# Calculated work function and surface energy for films with (10-10) faces that contain tin

The table lists work function and surface energy for 8 films with (10-10) faces that contain tin. All values were calculated with PBE in Quantum ESPRESSO.

| crystal | crystal structure | film | work function (eV) | surface energy (J/m²) |
|---|---|---|---|---|
| AuPdSn2(10-10) | P-3m1 | 14.7 Å | 4.251 | 0.7 |
| ZnNiSn2(10-10) | P-3m1 | 14.7 Å | 4.294 | 0.7 |
| CuSn(10-10) | NiAs type | 14.6 Å | 4.251 | 0.7 |
| NiAuSn2(10-10) | P-3m1 | 10.8 Å | 4.322 | 0.8 |
| NiAgSn2(10-10) | P-3m1 | 14.3 Å | 4.231 | 0.8 |
| Cu3Sn(10-10) | P6_3/mmc | 9.7 Å | 4.327 | 0.8 |
| YAuSn(10-10) | P6_3mc | 8.2 Å | 4.477 | 1.2 |
| SiSnC2(10-10) | P6_3mc | 8.7 Å | 4.828 | 1.6 |

SiSnC2(10-10) has the largest work function in the table, 4.828 eV. NiAgSn2(10-10) has the smallest, 4.231 eV. Sorting by surface energy brings out a trend. A higher surface energy generally means a larger work function. The tendency does not always hold. For NiAgSn2(10-10), the surface energy is higher than for ZnNiSn2(10-10) (0.8 J/m² against 0.7 J/m²), and still its work function is smaller (4.231 eV against 4.294 eV).